### Formation energy, volume per atom and density across crystals of space group Imm2, computed values

For 13 crystals of space group Imm2 we computed the formation energy, volume per atom and density with rev-vdW-DF2 in Quantum ESPRESSO 7.5, and the results are collected in the table.

```
crystal	formation energy (eV/atom)	volume per atom (Å³)	density (g/cm³)
TaMo3S8	-1.0711	18.208	5.5
NbW3S8	-1.0218	18.229	6.8
WMo3S8	-1.0216	17.922	5.6
WMo3Te2S6	-0.7892	20.111	6.3
Nb2WMoSe8	-0.7335	21.314	7.1
Ta2WMoSe8	-0.7044	21.362	8.2
AlB3AsN3	-0.6989	11.869	3.1
AlB3SbN3	-0.4437	12.838	3.6
AlPd3Pb2Cl2	-0.3768	22.654	7.6
AlPd3Pb2I2	-0.3213	26.286	8.0
WMoTe3S	-0.2920	23.804	8.1
B4P3N	-0.1727	14.431	2.2
Ge3C2	0.6801	14.111	5.7
```

The largest volume per atom belongs to AlPd3Pb2I2 (26.286 Å³), the smallest volume per atom to AlB3AsN3 (11.869 Å³). A larger volume per atom is usually found in the crystals with a higher density, although not in every case. The tendency does not hold for Ta2WMoSe8 and AlPd3Pb2I2. The density of Ta2WMoSe8 is higher, 8.2 g/cm³ compared with 8.0 g/cm³, but its volume per atom, 21.362 Å³, is smaller than that of AlPd3Pb2I2, 26.286 Å³. Another exception appears when AlB3SbN3 is compared with B4P3N. Although AlB3SbN3 has the higher density of the two (3.6 g/cm³ versus 2.2 g/cm³), its volume per atom of 12.838 Å³ is smaller than the value of 14.431 Å³ found for B4P3N. We use the relation density = mean atomic mass / volume per atom. For masses in u and volumes in Å³, the result times 1.6605 is the density in g/cm³. For the 3 crystals that contain boron, the volume per atom averages 13.046 Å³, compared with 20.400 Å³ for all the others.